Below are the density of states near the Fermi level and work function for 15 films that contain silicon, calculated with LDA as implemented in CP2K 2026.2. These calculations start from structures that had already been relaxed with PBEsol.

```
crystal          crystal structure                     film  DOS within 0.2 eV of the Fermi level (states/eV per atom)  work function (eV)
Ni9Si16Sn2(311)                  –  15 Å, Sn at the surface                                                        0.2               4.543
Si7Pb(11-20)                   R3m                    9.9 Å                                                        0.3               4.650
Si5Ge3C2(100)                 Imm2                    5.2 Å                                                        0.3               4.817
Al2Ni9Si16(311)                  –  15 Å, Al at the surface                                                        0.3               4.782
Ni2SiGe(100)                Pmn2_1                   10.1 Å                                                        0.4               4.748
Si3Ge2C(100)                 I-4m2                    5.4 Å                                                        0.4               5.035
TiNiSi2(100)                Pmn2_1                    7.6 Å                                                        0.5               4.459
TiNiSi4(11-20)                R-3m                    7.3 Å                                                        0.5               4.703
CoSi2(110)                fluorite                    5.6 Å                                                        0.5               5.077
TiVSi2Ge2(110)                F222                    4.1 Å                                                        0.5               4.464
MnSiSb2(11-20)                P3m1                    8.1 Å                                                        0.6               4.843
MoSiGe(110)                   I4mm                    6.9 Å                                                        0.7               4.608
VSi2(0001)                  P6_222                    4.2 Å                                                        0.8               4.734
LaMn2Si2(101)               I4/mmm                    3.7 Å                                                        1.0               4.831
ZrTiSi2(010)                Pmc2_1                    5.1 Å                                                        1.2               4.176
```

The work function spans from 4.176 eV for ZrTiSi2(010) up to 5.077 eV for CoSi2(110). The density of states near the Fermi level does not follow the work function in any clear way in this set. For the 4 crystals that contain titanium, the mean work function is 4.450 eV. The rest of the table averages 4.788 eV. Despite a very similar work function, 4.817 eV and 4.831 eV, the density of states near the Fermi level of Si5Ge3C2(100) (0.3 states/eV per atom) is clearly different from that of LaMn2Si2(101) (1.0 states/eV per atom).